All values in this table were calculated with r2SCAN, using GPAW. It covers the surface energy relative to the bulk and H2, band gap and ionisation energy of 9 films that contain silicon.

| crystal | crystal structure | film | surface energy against bulk and H2 (J/m²) | band gap (eV) | ionisation energy (eV) |
|---|---|---|---|---|---|
| SiC(11-20) | wurtzite | 4.6 Å, H-capped | 0.0 | 4.1 | 5.7 |
| Si3GeSn2(11-20) | P3m1 | 4.1 Å, H-capped | 0.1 | 2.2 | 5.2 |
| Si3Sn(110) | C2/m | 7.7 Å, H-capped | 0.3 | 1.9 | 5.1 |
| Si3Ge2Sn(11-20) | P3m1 | 8.1 Å, H-capped | 0.2 | 1.4 | 4.7 |
| Si2Ge3Sn(100) | Pmn2_1 | 8.1 Å, H-capped | 0.2 | 1.4 | 4.7 |
| SiSn(100) | Imm2 | 8.4 Å, H-capped | 0.2 | 1.3 | 4.7 |
| SiGe2(001) | C2/c | 12.9 Å, H-capped | 0.2 | 1.1 | 4.6 |
| SiGe(10-10) | wurtzite | 10.1 Å, H-capped | 0.2 | 1.0 | 4.5 |
| Si5Sn(010) | Imm2 | 11.9 Å, H-capped | 0.2 | 0.8 | 4.4 |

The ionisation energy was highest for SiC(11-20) (5.7 eV) and lowest for Si5Sn(010) (4.4 eV). Crystals with a higher ionisation energy generally had a larger band gap as well.